For 6 crystals with the cubic Laves structure, GPAW calculations at the SCAN level give the mean nearest-neighbour distance, density of states near the Fermi level and density shown below. Mean atomic mass comes from the formula, not from the calculations.

| crystal | mean atomic mass (u) | mean nearest-neighbour distance (Å) | DOS within 0.2 eV of the Fermi level (states/eV per atom) | density (g/cm³) |
|---|---|---|---|---|
| CaIn2 | 89.9 | 3.2077 | 0.46 | 5.7 |
| CaGa2 | 59.8 | 2.9444 | 0.43 | 4.9 |
| YAl2 | 47.6 | 2.9359 | 0.53 | 3.9 |
| LuAl2 | 76.3 | 2.8719 | 0.55 | 6.7 |
| ScAl2 | 33.0 | 2.8278 | 0.55 | 3.0 |
| ZrZn2 | 74.0 | 2.7300 | 1.23 | 7.6 |

- The mean nearest-neighbour distance is largest for CaIn2, at 3.2077 Å, and smallest for ZrZn2, at 2.7300 Å.
- As density of states near the Fermi level rises, mean nearest-neighbour distance mostly falls.
- Compare CaIn2 with CaGa2. With 0.46 states/eV per atom, CaIn2 has the higher density of states near the Fermi level (against 0.43 states/eV per atom), yet its mean nearest-neighbour distance of 3.2077 Å is larger than the 2.9444 Å of CaGa2.